Listed in the table are the density of states near the Fermi level and maximum atomic spin moment of 12 films that contain iron, computed with LDA (VWN) using the FLEUR MaX-R8.1 code. Before these calculations, the structures had been relaxed with another method, PBEsol.

\begin{tabular}{lrrrr}
\hline
crystal & crystal structure & film & DOS within 0.2 eV of the Fermi level (states/eV per atom) & max. spin moment of an atom (μB) \\
\hline
FeNi2Ru(001) & – & 9 Å, Ru at the surface & 1.425 & 2.6 \\
FeRu2(0001) & – & 13 Å, Fe at the surface & 1.360 & 2.4 \\
FeCo(100) & Cmmm & 5.6 Å & 1.216 & 2.8 \\
FeNi2Pt(110) & Pmmm & 8.4 Å & 1.154 & 2.9 \\
FeCo3(111) & Cu3Au type & 6.0 Å & 1.113 & 2.6 \\
FeCu(110) & P4/mmm & 3.5 Å & 1.077 & 2.6 \\
MnFeNi2(001) & – & 8 Å, Mn at the surface & 1.055 & 3.4 \\
AlFe(110) & CsCl type & 10.1 Å & 1.034 & 1.7 \\
FePd3(111) & Cu3Au type & 6.6 Å & 0.972 & 3.3 \\
FeNi(001) & – & 8 Å, Fe at the surface & 0.962 & 2.8 \\
FePt(110) & P4/mmm & 9.5 Å & 0.948 & 3.1 \\
Fe3Sn(0001) & P6\_3/mmc & 8.5 Å & 0.775 & 2.3 \\
\hline
\end{tabular}

There is no obvious tendency connecting maximum atomic spin moment and density of states near the Fermi level in this table, so one cannot be used to guess the other. The density of states near the Fermi level ranges from 0.775 states/eV per atom for Fe3Sn(0001) up to 1.425 states/eV per atom for FeNi2Ru(001).